Calculated defect formation energy, density of states near the Fermi level and outward shift of the neighbours of point defects in crystals that contain gallium

Using VASP 6.6.1 with PBE, the defect formation energy, density of states near the Fermi level and outward shift of the neighbours were computed for 7 point defects in crystals that contain gallium. The table below summarises the results.

```
crystal	crystal structure	defect	defect formation energy (eV)	DOS within 0.4 eV of the Fermi level (states/eV per atom)	mean outward shift of neighbours (Å)
Ga2SbP	P3m1	Sb-on-P antisite, cell of 36 atoms	0.29	0.1	0.2
AlGa5P2N4	P3m1	Al-on-P antisite (next to 4 Ga), cell of 36 atoms	2.11	0.1	0.1
AlGaAsN	P3m1	Al-on-Ga antisite, cell of 36 atoms	-0.74	0.1	0.0
GaIn2SbAs2	P3m1	Sb vacancy, cell of 23 atoms	1.36	0.2	-0.3
GaAl3As4	P2/m	Al-on-As antisite (next to 5 Al and 1 Ga), cell of 32 atoms	1.18	0.3	0.1
Ti2AlGa	Cmmm	Ga vacancy, cell of 31 atoms	2.61	0.9	0.0
Zr2Ga	I4/mcm	Zr vacancy, cell of 23 atoms	3.33	1.1	0.0
```

Of the crystals in the table, the Zr vacancy in Zr2Ga had the highest defect formation energy, at 3.33 eV, and the Al-on-Ga antisite in AlGaAsN the lowest, at −0.74 eV. The table showed a tendency for the density of states near the Fermi level to be higher in crystals where the defect formation energy was higher. This tendency did not hold for the Al-on-P antisite in AlGa5P2N4 and the Al-on-As antisite in GaAl3As4. Although the Al-on-P antisite in AlGa5P2N4 had the higher defect formation energy (2.11 eV against 1.18 eV), its density of states near the Fermi level of 0.1 states/eV per atom was lower than the 0.3 states/eV per atom of the Al-on-As antisite in GaAl3As4. The 3 crystals that contain arsenic had a mean defect formation energy of 0.60 eV, compared with 2.08 eV for the others. Only neutral defects were considered, and the reference for exchanged atoms was the pure elements.